### Crystals that contain gallium: calculated effective electron mass, estimated Vickers hardness and longitudinal speed of sound

The entries of the following table give the effective electron mass, estimated Vickers hardness and longitudinal speed of sound of 14 crystals that contain gallium, as computed with PBEsol in the unnamed code.

```
crystal	electron mass (mₑ)	estimated Vickers hardness (GPa)	longitudinal speed of sound (km/s)
AlGaInN3 (Cm)	0.16	13.30	7.1
Ga3InN4 (Cm)	0.12	13.14	6.7
Ga3InN4 (P3m1)	0.11	12.99	6.7
AlGa2In3N6 (P31m)	0.09	10.95	6.4
AlGa2AsP2 (P3m1)	0.36	7.15	6.0
Ga6SbAsP4 (Cm)	0.09	7.04	5.4
Al3Ga2InP6 (Cm)	0.25	6.81	6.5
Ga2InP3 (I-4m2)	0.10	6.63	5.6
Ga5SbAs2P2 (Imm2)	0.05	6.49	5.1
Ga2InAsP2 (Cc)	0.06	6.29	5.2
Ga2In3P5 (Imm2)	0.07	5.86	5.2
Al4Ga2Sb3P3 (Pm)	0.16	5.51	5.3
GaIn5P6 (P31m)	0.06	5.18	4.9
AlGa2Sb2As (Imm2)	0.04	5.10	4.5
```

At 7.1 km/s, the longitudinal speed of sound of AlGaInN3 is highest among these crystals, and at 4.5 km/s, that of AlGa2Sb2As is lowest. Sorting the crystals by estimated Vickers hardness reveals a general tendency for the longitudinal speed of sound to be higher where the estimated Vickers hardness is higher. The trend does not hold for every pair. For Ga5SbAs2P2 the estimated Vickers hardness is 6.49 GPa, higher than the 5.51 GPa of Al4Ga2Sb3P3, but the longitudinal speed of sound of Ga5SbAs2P2 is 5.1 km/s, which is lower than the 5.3 km/s found for Al4Ga2Sb3P3. Another such case concerns AlGa2AsP2 and Al3Ga2InP6. Of the two, AlGa2AsP2 has the higher estimated Vickers hardness, 7.15 GPa as opposed to 6.81 GPa. Even so, its longitudinal speed of sound is lower, with 6.0 km/s for AlGa2AsP2 and 6.5 km/s for Al3Ga2InP6. Averaged over the 4 crystals that contain nitrogen, the longitudinal speed of sound is 6.7 km/s, compared with 5.4 km/s for the others. Whether all of these crystals can be made is not something calculations of this kind can show, and some exist only on paper.